### Minimum direct gaps for a set of crystals that contain indium

The table below lists the minimum direct gaps of 8 crystals that contain indium, which we calculate with QSGW in VASP. The calculations start from crystal structures relaxed with r2SCAN. The mean atomic mass is given by the formula and is not a calculated result.

```
crystal       structure  minimum direct gap (eV)  mean atomic mass (u)
LiInS2            I-42d                    4.212                    46
La2AlInO6           R-3                    7.237                    52
AlInAsP            P3m1                    1.929                    62
InP            P4_2/mnm                    1.488                    73
InP         zinc blende                    1.548                    73
AlInAs2            P3m1                    1.731                    73
AlInSbAs           P3m1                    0.937                    85
NbInPt     half-Heusler                    0.922                   134
```

Crystals with a larger minimum direct gap tend to have a lower mean atomic mass, though the relation is not strict. Compared with LiInS2, La2AlInO6 has a larger minimum direct gap, 7.237 eV against 4.212 eV, but a mean atomic mass that is higher, 52 u against 46 u. The minimum direct gap ranges from 0.922 eV for NbInPt to 7.237 eV for La2AlInO6. Although AlInSbAs and NbInPt share almost the same minimum direct gap (0.937 eV and 0.922 eV), their mean atomic mass is clearly different, 85 u and 134 u.